Elemental crystals compared by density and shortest interatomic distance

For 11 elemental crystals, the density and shortest interatomic distance listed here come from calculations with r2SCAN, carried out in the unnamed code.

```
crystal  structure  density (g/cm³)  shortest distance (Å)
Ir             fcc             22.5                  2.719
Au             fcc             18.6                  2.916
Rh             fcc             12.5                  2.688
Ni             fcc              9.2                  2.461
Ce             fcc              9.2                  3.298
Yb             fcc              8.2                  3.676
Sn        I4_1/amd              7.1                  3.050
Sn         diamond              5.6                  2.844
Ge        P6_3/mmc              5.3                  2.452
S           P3_221              2.0                  2.063
Mg             hcp              1.8                  3.173
```

Comparing the density with the shortest interatomic distance reveals no obvious pattern among these crystals. S has the smallest shortest interatomic distance in the table (2.063 Å), and Yb the largest (3.676 Å).